The ionisation energy and minimum direct gap in this table were calculated for 11 films with (001) faces that contain oxygen with PBE. The calculations were run in CP2K 2026.2. The calculations start from structures that had been relaxed beforehand with PBEsol.

| crystal | crystal structure | film | ionisation energy (eV) | minimum direct gap (eV) |
|---|---|---|---|---|
| HfO2(001) | rutile | 4.8 Å | 4.740 | 2.68 |
| GeO2(001) | Pbcn | 7.2 Å | 7.569 | 1.99 |
| HfTiO4(001) | C2/m | 21.7 Å | 6.789 | 3.16 |
| TiO2(001) | Pnma | 13.5 Å | 6.587 | 2.79 |
| LaTaO4(001) | P2_1/c | 7.6 Å | 5.629 | 4.11 |
| ZrHfO4(001) | P2_1 | 5.2 Å | 3.880 | 2.41 |
| ScAlO3(001) | Pnma | 4.9 Å | 6.293 | 3.38 |
| ZrSeO(001) | P2_13 | 11.6 Å | 4.503 | 1.60 |
| MgZr2O5(001) | Cmcm | 5.2 Å | 5.470 | 3.84 |
| YNbO4(001) | P2_1 | 5.3 Å | 3.560 | 2.71 |
| Sc2TaNbO8(001) | Immm | 6.8 Å | 7.010 | 3.36 |

At 7.569 eV, the ionisation energy of GeO2(001) is the highest listed here. The lowest value, 3.560 eV, is that of YNbO4(001). The ionisation energy does not follow the minimum direct gap in any clear way here. Averaged over the 3 crystals that contain zirconium, the ionisation energy is 4.618 eV, compared with 6.022 eV for the rest.